The table below holds calculated values of density of states near the Fermi level, distance to the site's neighbours and change in volume per atom for 9 point defects in crystals that contain sulfur. All of them come from PBE+D3(BJ) runs in VASP 6.6.1.

```
crystal     crystal structure                                            defect  DOS within 0.4 eV of the Fermi level (states/eV per atom)  mean distance to neighbours (Å)  change in volume (%)
TaMoTeS3                 P3m1                         P-doped, cell of 24 atoms                                                       0.41                             2.47                −0.445
Pt3Se4S2                P-3m1                        Sn-doped, cell of 36 atoms                                                       0.21                             2.67                 2.373
NbSnSeS3                 P3m1                                          16.7% Cl                                                       0.38                             2.62                 1.659
ZrNbMo2S8                P3m1                        Sb-doped, cell of 36 atoms                                                       0.37                             2.64                 2.835
VW2MoS8                  Pmm2                        Nb-doped, cell of 24 atoms                                                       0.31                             2.43                 0.912
TiS2                CdI2 type  16.7% Sc, +3% biaxial strain in the (0001) plane                                                       0.22                             2.52                −0.516
TaMoSe3S                 P3m1  8.33% As, +1% biaxial strain in the (0001) plane                                                       0.39                             2.61                −0.594
TaPtSeS3                 P3m1                        As-doped, cell of 24 atoms                                                       0.38                             2.47                −0.711
Pt5Te4Se5S                 Cm                                            10% Sb                                                       0.33                             2.88                 3.015
```

- Pt5Te4Se5S with 10% Sb has the largest change in volume per atom in the table, 3.015 %, and As-doped TaPtSeS3 the smallest, −0.711 %.
- Crystals with a larger change in volume per atom mostly have a larger distance to the site's neighbours as well.
- Nb-doped VW2MoS8 and TaMoSe3S with 8.33% As go against this tendency: Nb-doped VW2MoS8 has the larger change in volume per atom (0.912 % against −0.594 %), yet its distance to the site's neighbours is smaller (2.43 Å against 2.61 Å).
- The 3 crystals that contain tantalum have a mean change in volume per atom of −0.583 %, the others one of 1.713 %.